# Calculated work function and density of states near the Fermi level of films with (110) faces

For 10 films with (110) faces we have calculated the work function and density of states near the Fermi level with PBE, using VASP, and the results are collected in the following table. The structures used here are not relaxed with the present method but had been relaxed earlier with PBEsol.

| crystal | crystal structure | film | work function (eV) | DOS within 0.2 eV of the Fermi level (states/eV per atom) |
|---|---|---|---|---|
| Ti2ZnSi(110) | Pmmm | 4.5 Å | 4.5 | 1.158 |
| TiMo6(110) | C2/m | 8.6 Å | 4.2 | 0.914 |
| TaAl(110) | P4/mmm | 6.0 Å | 4.1 | 0.686 |
| Ti4Al6Ni5Ru5(110) | – | 10 Å, Ti at the surface | 4.7 | 0.656 |
| TaAlOs2(110) | Heusler | 8.7 Å | 4.7 | 0.594 |
| LiIn2Ru(110) | Heusler | 11.4 Å | 4.2 | 0.558 |
| Al2CoCu(110) | P4/mmm | 8.0 Å | 4.7 | 0.554 |
| Al2NiRu(110) | P4/mmm | 12.6 Å | 4.8 | 0.474 |
| RuOsB4(110) | Pmm2 | 12.2 Å | 5.4 | 0.299 |
| AlIr(110) | CsCl type | 12.7 Å | 5.0 | 0.280 |

On the whole, the density of states near the Fermi level is lower where the work function is larger. This is a tendency, not a strict law. Exceptions exist, and Ti2ZnSi(110) and TaAl(110) provide one. Although Ti2ZnSi(110) has the larger work function of the two, 4.5 eV against 4.1 eV, its density of states near the Fermi level of 1.158 states/eV per atom is higher than that of TaAl(110), 0.686 states/eV per atom. Another departure concerns Ti4Al6Ni5Ru5(110) and LiIn2Ru(110). Although Ti4Al6Ni5Ru5(110) has the larger work function of the two, 4.7 eV as opposed to 4.2 eV, it shows the higher density of states near the Fermi level: 0.656 states/eV per atom against 0.558 states/eV per atom for LiIn2Ru(110).